For 9 crystals of space group P-4m2, we calculated the longitudinal speed of sound and transverse speed of sound with PET-OMat-S, using UPET, and collect the results in the following table.

```
crystal      longitudinal speed of sound (km/s)  transverse speed of sound (km/s)
ZnHgSe2                                   3.360                               1.7
CdSnAs2                                   3.568                               1.9
NbFeN2                                    4.404                               2.0
HfTaC2                                    5.019                               2.4
Hf2CoPd3Si4                               5.189                               2.6
GaInP2                                    5.181                               2.9
ZrHf2WO8                                  5.759                               3.2
AlInP2                                    5.800                               3.2
Si7C                                      8.731                               5.1
```

The highest transverse speed of sound in the table belongs to Si7C, with 5.1 km/s, and the lowest transverse speed of sound to ZnHgSe2, with 1.7 km/s. In most cases, a higher transverse speed of sound goes together with a higher longitudinal speed of sound. The trend does not hold for GaInP2 and Hf2CoPd3Si4. Although GaInP2 has the higher transverse speed of sound of the two (2.9 km/s against 2.6 km/s), its longitudinal speed of sound is lower than that of Hf2CoPd3Si4 (5.181 km/s against 5.189 km/s).